The table below lists the mean nearest-neighbour distance and density of 14 crystals of space group P3m1, calculated with PET-MAD-S 1.6 in UPET 0.3.1. The mean atomic mass is not a product of the calculations. It is fixed by the chemical formula.

```
crystal     mean nearest-neighbour distance (Å)  mean atomic mass (u)  density (g/cm³)
TaAlCN                                    1.990                  58.5            7.767
Hg4TeSeS2                                 2.618                 134.1            7.609
Ti3Mo3C2N4                                2.151                  42.6            6.987
SnPbSeS                                   2.843                 109.2            6.362
YScInN3                                   2.318                  48.5            6.282
Al2GaNi2                                  2.404                  48.2            5.943
AlInBiAs                                  2.581                 106.4            5.836
AgGaS2                                    2.444                  60.4            5.316
MgZrN2                                    2.080                  35.9            4.690
BaZnSe2                                   2.628                  90.2            4.425
Si3Ge4Sn                                  2.436                  61.7            4.414
Ga2InBP4                                  2.246                  48.6            4.185
MgGeSe2                                   2.643                  63.7            4.011
CaMgTe2                                   2.859                  79.9            3.416
```

Of the crystals in the table, CaMgTe2 has the largest mean nearest-neighbour distance (2.859 Å) and TaAlCN the smallest (1.990 Å). There is a general tendency for the mean nearest-neighbour distance to be larger in crystals whose mean atomic mass is higher. The tendency does not hold for Hg4TeSeS2 and CaMgTe2. Although the mean atomic mass of Hg4TeSeS2 is higher (134.1 u, compared with 79.9 u), its mean nearest-neighbour distance of 2.618 Å is smaller than the 2.859 Å of CaMgTe2.